Worked example: density, Debye temperature, longitudinal speed of sound and Poisson's ratio of crystals of space group Cm

In this exercise we look at 10 crystals of space group Cm. For each one, the density, Debye temperature, longitudinal speed of sound and Poisson's ratio were calculated with SevenNet-0, using SevenNet.

```
crystal     density (g/cm³)  elastic Debye temperature (K)  longitudinal speed of sound (km/s)  Poisson's ratio
MgCo3O4               4.476                         343.53                               5.685            0.397
Al2In3As5             4.752                         237.94                               4.093            0.311
MgZnGe2O6             4.805                         428.67                               5.703            0.328
Al4GaB3Sb8            4.955                         215.22                               4.032            0.363
Sc3Al2InN6            4.983                         707.60                               8.542            0.282
In2SiGeO7             5.165                         434.53                               6.194            0.340
LuAlGaInO6            6.701                         422.81                               5.235            0.275
Fe2CoNi               8.641                         332.40                               4.395            0.330
Hf2Ti3MoN6            9.027                         474.33                               6.438            0.349
Hf8C3N3              12.864                         360.92                               5.008            0.315
```

- Now compare Debye temperature with longitudinal speed of sound. On the whole, the crystals with a higher Debye temperature are also the ones whose longitudinal speed of sound is higher.
- Compare LuAlGaInO6 and MgCo3O4. LuAlGaInO6 has the higher Debye temperature, 422.81 K against 343.53 K. But its longitudinal speed of sound, 5.235 km/s, is lower than the 5.685 km/s of MgCo3O4.
- The highest Debye temperature in the table belongs to Sc3Al2InN6 (707.60 K). The lowest belongs to Al4GaB3Sb8 (215.22 K).
- If we pick out the 3 crystals that contain nitrogen, their mean Debye temperature is 514.28 K, compared with 345.01 K for the remaining ones.